### Calculated longitudinal speed of sound, transverse speed of sound and minimum optical phonon frequency of crystals that contain silicon

The table lists 11 crystals that contain silicon with their longitudinal speed of sound, transverse speed of sound and minimum optical phonon frequency. All values were calculated with LDA in CP2K.

| crystal | longitudinal speed of sound (km/s) | transverse speed of sound (km/s) | min. optical phonon at Γ (cm⁻¹) |
|---|---|---|---|
| Si5Sn2Pb (P-42m) | 5.114 | 3.009 | 59.1 |
| SiSn (wurtzite) | 5.131 | 3.036 | 50.8 |
| Si4GeSn3 (P2) | 5.270 | 3.092 | 57.9 |
| Si5Sn3 (P-4m2) | 5.625 | 3.317 | 65.5 |
| CaScSiH (P-6m2) | 6.268 | 3.354 | 119.5 |
| Si3Sn (R-3m) | 6.254 | 3.671 | −42.2 |
| Ni3Si (Cu3Au type) | 7.157 | 3.850 | 211.6 |
| SiGe (P-6m2) | 6.423 | 3.889 | 72.0 |
| Si7Sn (Pmm2) | 7.295 | 4.336 | 82.4 |
| Si3Ge (C2/m) | 7.378 | 4.441 | 93.8 |
| Si3Ge3N8 (R3) | 9.213 | 5.220 | 179.0 |

As a tendency, the minimum optical phonon frequency is higher in crystals whose longitudinal speed of sound is higher. Compare Si3Sn with Si5Sn2Pb. The longitudinal speed of sound is 6.254 km/s for Si3Sn and 5.114 km/s for Si5Sn2Pb. The minimum optical phonon frequency is −42.2 cm⁻¹ for Si3Sn and 59.1 cm⁻¹ for Si5Sn2Pb, so it is lower for the crystal with the higher longitudinal speed of sound.

Of all crystals in the table, Ni3Si has the highest minimum optical phonon frequency and Si3Sn the lowest. CaScSiH and Si3Sn have nearly the same longitudinal speed of sound, 6.268 km/s and 6.254 km/s. Their minimum optical phonon frequencies differ clearly, with 119.5 cm⁻¹ against −42.2 cm⁻¹. Negative entries in the phonon table mark imaginary frequencies. Where one appears, the structure is not stable in this form.